Calculated densities for crystals of space group Pmmn

Listed here are 11 crystals of space group Pmmn together with their densities. The values come from PET-OMat-S calculations run in UPET 0.3.1. The column for mean atomic mass needs no calculation, since the formula determines it.

```
crystal	density (g/cm³)	mean atomic mass (u)
InSb	6.93	118.29
TiTaSiGe	8.57	82.38
ZrSiN2	6.05	36.83
NiCu2Sn	9.15	76.12
AlCu	5.53	45.26
TiVSiGe	5.67	49.88
AgPt	15.21	151.48
NiGe	8.23	65.66
Ag3Sb	9.33	111.34
TiNbSiGe	6.25	60.37
HfTiGe2	8.78	92.90
```

Crystals with a higher density tend to have a higher mean atomic mass as well. For NiCu2Sn and InSb, the relation is reversed. The density of NiCu2Sn is higher (9.15 g/cm³ against 6.93 g/cm³), but its mean atomic mass is lower (76.12 u against 118.29 u). InSb is the less dense of the two even though its atoms are heavier. The reason is that they take up more room, 28.360 Å³ per atom against 13.810 Å³ for NiCu2Sn, and density is mean atomic mass over volume per atom. At 15.21 g/cm³, the density of AgPt is the highest in the set. At the other end is AlCu, with 5.53 g/cm³.